How crystals of space group P-6m2 compare: maximum zone-centre phonon frequency without LO shift, density and mean nearest-neighbour distance

Below are calculated maximum zone-centre phonon frequency without LO shift, density and mean nearest-neighbour distance for 16 crystals of space group P-6m2. The calculations used PET-MAD-S 1.6 and ran in UPET. The mean atomic mass is not a calculated result. It follows directly from each formula.

```
crystal    max. phonon at Γ, no LO shift (cm⁻¹)  mean atomic mass (u)  density (g/cm³)  mean nearest-neighbour distance (Å)
In6BiSb                                     103                127.46             6.98                               3.1236
Li6SeC                                      560                 16.58             2.07                               2.1748
TaNbB2                                      586                 73.87             8.36                               2.2247
NbVPC                                       588                 46.71             6.26                               2.2326
InAg4Ge                                     167                103.16             9.23                               2.7779
V2SiS2N2                                    974                 31.73             4.59                               2.0666
LuZn3As2P                                   364                 78.85             5.29                               2.3860
In7Sn                                       112                115.31             7.31                               3.2976
Mg3BiAs2P                                   417                 66.10             3.72                               2.5793
TaNb6P7                                     403                 68.23             7.11                               2.5415
Ta2VN3                                      839                 75.81            12.43                               2.1654
InCu4Ge                                     233                 73.61             8.69                               2.5177
Nb2AsP                                      367                 72.93             7.25                               2.5648
GaAg2Sn                                     167                101.04             8.53                               2.8414
Ti9Nb                                       222                 52.37             4.94                               2.8892
TaMo2CN2                                    631                 68.81            10.91                               2.2002
```

V2SiS2N2 has the highest maximum zone-centre phonon frequency without LO shift in the table, at 974 cm⁻¹. In6BiSb has the lowest, at 103 cm⁻¹. There is a clear trend. A higher maximum zone-centre phonon frequency without LO shift tends to come with a smaller mean nearest-neighbour distance. A few crystals may break it. Not every crystal fits. Mg3BiAs2P has a higher maximum zone-centre phonon frequency without LO shift than LuZn3As2P, 417 cm⁻¹ against 364 cm⁻¹. Yet its mean nearest-neighbour distance is larger, 2.5793 Å against 2.3860 Å. On average, the maximum zone-centre phonon frequency without LO shift is 815 cm⁻¹ for the 3 crystals that contain nitrogen, and 330 cm⁻¹ for the others.